**Computed net spin moment per atom and density of states near the Fermi level of selected films with (111) faces**

For each of 13 films with (111) faces, the table lists the net spin moment per atom and density of states near the Fermi level. These are computed values, obtained with revPBE as implemented in FLEUR. All structures come from a preceding relaxation carried out with PBEsol.

```
crystal         crystal structure                    film  net moment per atom (μB)  DOS within 0.2 eV of the Fermi level (states/eV per atom)
VPt3(111)              Cu3Au type                   6.7 Å                     0.242                                                      1.236
CoRu(111)                       –  8 Å, Ru at the surface                     0.612                                                      1.533
CoAg(111)                       –  8 Å, Ag at the surface                     0.814                                                      0.428
CoPt(111)                       –  8 Å, Pt at the surface                     0.960                                                      0.890
Fe2Ni3Pt3(111)                  –  8 Å, Pt at the surface                     1.072                                                      0.764
MnPt3(111)             Cu3Au type                   4.5 Å                     1.163                                                      1.075
FeNi3(111)                      –  8 Å, Ni at the surface                     1.186                                                      0.799
Mn3Ge(111)             Cu3Au type                  10.4 Å                     1.390                                                      1.152
Co(111)                         –  8 Å, Co at the surface                     1.663                                                      0.734
Fe3Ge(111)             Cu3Au type                   4.1 Å                     1.724                                                      1.003
Fe3Ni(111)             Cu3Au type                   8.1 Å                     2.019                                                      1.224
Pr(111)                       fcc                   5.2 Å                     2.633                                                      6.064
Fe(111)                       bcc                   4.9 Å                     2.645                                                      1.246
```

No crystal in the table exceeds the net spin moment per atom of Fe(111), which is 2.645 μB, and none falls below that of VPt3(111), which is 0.242 μB. We see no clear connection between the density of states near the Fermi level and the net spin moment per atom of these crystals. The mean net spin moment per atom is 0.859 μB for the 4 crystals that contain platinum and 1.632 μB for all others. Compare VPt3(111) and Fe3Ni(111). Their density of states near the Fermi level is close (1.236 states/eV per atom against 1.224 states/eV per atom), their net spin moment per atom is not (0.242 μB against 2.019 μB).